Listed below are 14 films that contain iodine together with their surface energy, electron affinity, minimum direct gap and ionisation energy. These quantities were computed at the PBEsol level, and Quantum ESPRESSO was used for all calculations.

```json
[
  {"crystal": "PtI2(010)", "crystal structure": "P2_1/c", "film": "12.8 Å", "surface energy (J/m²)": 0.5, "electron affinity (eV)": 5.1, "minimum direct gap (eV)": 0.553, "ionisation energy (eV)": 5.526},
  {"crystal": "Cu2HgI4(101)", "crystal structure": "I-42m", "film": "16.2 Å", "surface energy (J/m²)": 0.1, "electron affinity (eV)": 4.3, "minimum direct gap (eV)": 0.863, "ionisation energy (eV)": 5.158},
  {"crystal": "AgBiPI(11-20)", "crystal structure": "R3m", "film": "4.1 Å", "surface energy (J/m²)": 0.3, "electron affinity (eV)": 3.8, "minimum direct gap (eV)": 0.928, "ionisation energy (eV)": 4.557},
  {"crystal": "Cs2ZrI6(111)", "crystal structure": "Fm-3m", "film": "6.7 Å", "surface energy (J/m²)": 0.1, "electron affinity (eV)": 3.8, "minimum direct gap (eV)": 1.979, "ionisation energy (eV)": 5.714},
  {"crystal": "Hg2AsI(11-20)", "crystal structure": "R3m", "film": "4.5 Å", "surface energy (J/m²)": 0.1, "electron affinity (eV)": 3.7, "minimum direct gap (eV)": 2.053, "ionisation energy (eV)": 5.644},
  {"crystal": "Cd2PI(11-20)", "crystal structure": "P3m1", "film": "4.3 Å", "surface energy (J/m²)": 0.2, "electron affinity (eV)": 3.4, "minimum direct gap (eV)": 2.566, "ionisation energy (eV)": 5.692},
  {"crystal": "CuI(10-10)", "crystal structure": "wurtzite", "film": "7.3 Å", "surface energy (J/m²)": 0.2, "electron affinity (eV)": 3.1, "minimum direct gap (eV)": 1.578, "ionisation energy (eV)": 4.655},
  {"crystal": "Sn2IF3(110)", "crystal structure": "Cmcm", "film": "4.1 Å", "surface energy (J/m²)": 0.1, "electron affinity (eV)": 2.9, "minimum direct gap (eV)": 2.930, "ionisation energy (eV)": 5.680},
  {"crystal": "NaI(110)", "crystal structure": "rock salt", "film": "11.3 Å", "surface energy (J/m²)": 0.2, "electron affinity (eV)": 2.4, "minimum direct gap (eV)": 3.171, "ionisation energy (eV)": 5.558},
  {"crystal": "KNaI2(11-20)", "crystal structure": "R-3m", "film": "7.1 Å", "surface energy (J/m²)": 0.2, "electron affinity (eV)": 2.1, "minimum direct gap (eV)": 3.222, "ionisation energy (eV)": 5.279},
  {"crystal": "CsBaI3(001)", "crystal structure": "Pnma", "film": "10.1 Å", "surface energy (J/m²)": 0.1, "electron affinity (eV)": 1.9, "minimum direct gap (eV)": 3.673, "ionisation energy (eV)": 5.578},
  {"crystal": "BaSrI2F2(010)", "crystal structure": "P2_1/m", "film": "9.1 Å", "surface energy (J/m²)": 0.3, "electron affinity (eV)": 1.8, "minimum direct gap (eV)": 4.227, "ionisation energy (eV)": 5.968},
  {"crystal": "Rb3I2Br(110)", "crystal structure": "P4/mmm", "film": "12.1 Å", "surface energy (J/m²)": 0.1, "electron affinity (eV)": 1.7, "minimum direct gap (eV)": 3.348, "ionisation energy (eV)": 5.096},
  {"crystal": "Cs2IF(100)", "crystal structure": "P4/mbm", "film": "4.4 Å", "surface energy (J/m²)": 0.1, "electron affinity (eV)": 1.0, "minimum direct gap (eV)": 2.624, "ionisation energy (eV)": 3.620}
]
```

A larger electron affinity is generally accompanied by a smaller minimum direct gap, although the trend is not strict. This tendency does not hold for KNaI2(11-20) and Cs2IF(100). Although KNaI2(11-20) has the larger electron affinity of the two (2.1 eV against 1.0 eV), its minimum direct gap, 3.222 eV, is larger than that of Cs2IF(100), 2.624 eV. Averaged over the 3 crystals that contain fluorine, the electron affinity is 1.9 eV. For the rest of the table, the average is 3.2 eV.